The table lists surface energy and mean nearest-neighbour distance for 6 films with (001) faces, all calculated with PET-OMAD-S in UPET.

<table>
<tr><th>crystal</th><th>crystal structure</th><th>film</th><th>surface energy (J/m²)</th><th>mean nearest-neighbour distance (Å)</th></tr>
<tr><td>Al2O3(001)</td><td>C2/m</td><td>16.4 Å</td><td>1.68</td><td>1.7747</td></tr>
<tr><td>WO2(001)</td><td>P4_2/mnm</td><td>6.8 Å</td><td>1.79</td><td>1.9324</td></tr>
<tr><td>HfC(001)</td><td>rock salt</td><td>11.5 Å</td><td>1.91</td><td>2.2565</td></tr>
<tr><td>PtSi(001)</td><td>Pnma</td><td>11.8 Å</td><td>1.68</td><td>2.4136</td></tr>
<tr><td>WMo2(001)</td><td>Fmmm</td><td>13.5 Å</td><td>3.00</td><td>2.6676</td></tr>
<tr><td>LuBi(001)</td><td>rock salt</td><td>12.4 Å</td><td>0.25</td><td>3.0445</td></tr>
</table>

Knowing the surface energy of a crystal here says little about its mean nearest-neighbour distance. The largest mean nearest-neighbour distance in the table belongs to LuBi(001) (3.0445 Å), the smallest mean nearest-neighbour distance to Al2O3(001) (1.7747 Å).